The minimum direct gap and formation energy of crystals of 5 elements

Using SIESTA at the WC level, we have calculated the minimum direct gap and formation energy of 11 crystals of 5 elements, and the table below sets them side by side.

```
crystal                minimum direct gap (eV)  formation energy (eV/atom)
ZnCu2GeSe2S2 (Pmn2_1)                     0.26                       −0.35
ScGaInBN4 (P2/m)                          1.58                       −0.69
ScAlGaInSe6 (R3)                          0.85                       −0.87
ScAlGaInN4 (P2/m)                         0.96                       −0.96
ScAlGaInS6 (R3)                           1.57                       −1.10
ScAlGaInO6 (R3)                           2.89                       −2.56
BaSrTiSnO6 (Pmmm)                         2.83                       −2.85
SrHfTiPbO6 (F-43m)                        2.53                       −3.01
SrZrHfPbO6 (F-43m)                        3.07                       −3.06
BaSrZrTiO6 (Pmmm)                         2.35                       −3.44
BaSrHfTiO6 (Pmmm)                         2.43                       −3.49
```

The minimum direct gap is largest for SrZrHfPbO6, where it reaches 3.07 eV, and smallest for ZnCu2GeSe2S2, where it comes to 0.26 eV. The table suggests that the minimum direct gap generally runs against the formation energy: crystals whose formation energy is higher mostly have a minimum direct gap that is smaller.

ScAlGaInO6 is one case that doesn't fit. Its formation energy of −2.56 eV/atom is higher than the −3.44 eV/atom of BaSrZrTiO6. Its minimum direct gap of 2.89 eV is larger than the 2.35 eV of BaSrZrTiO6. The crystals ScGaInBN4 and ScAlGaInN4 also go against the tendency. With −0.69 eV/atom against −0.96 eV/atom, ScGaInBN4 has the higher formation energy of the two, but its minimum direct gap (1.58 eV) is larger than the 0.96 eV of ScAlGaInN4. Consider ScAlGaInO6 2.89 eV, ScAlGaInS6 1.57 eV, ScAlGaInSe6 0.85 eV. Here one element moves down its group of the periodic table, and the minimum direct gap drops steadily from one member to the next. Averaging over the 6 crystals that contain oxygen, we obtain a minimum direct gap of 2.68 eV, whereas the rest of the table gives 1.04 eV.